**Debye temperature, longitudinal speed of sound and density of crystals of space group C2/m**

This table covers 9 crystals of space group C2/m. Listed are Debye temperature, longitudinal speed of sound and density, calculated at the MACE-MPA-0 level with MACE.

```
crystal	elastic Debye temperature (K)	longitudinal speed of sound (km/s)	density (g/cm³)
CoNiMo6B6	686.2	8.267	8.75
Zr5CN4	660.0	7.990	7.04
Ta2V2CN3	545.8	6.192	10.86
YAl2Cu3O6	505.5	6.628	5.00
Sr2HfPbO6	405.5	5.549	7.50
Al5Ni	369.3	6.142	3.61
Fe3Pt2	285.7	4.354	13.43
Mg2CuHg3O6	266.1	4.000	8.12
InCu7O4	161.2	3.574	5.98
```

Values of density range from 3.61 g/cm³ for Al5Ni to 13.43 g/cm³ for Fe3Pt2. Density does not follow Debye temperature in any clear way across this table.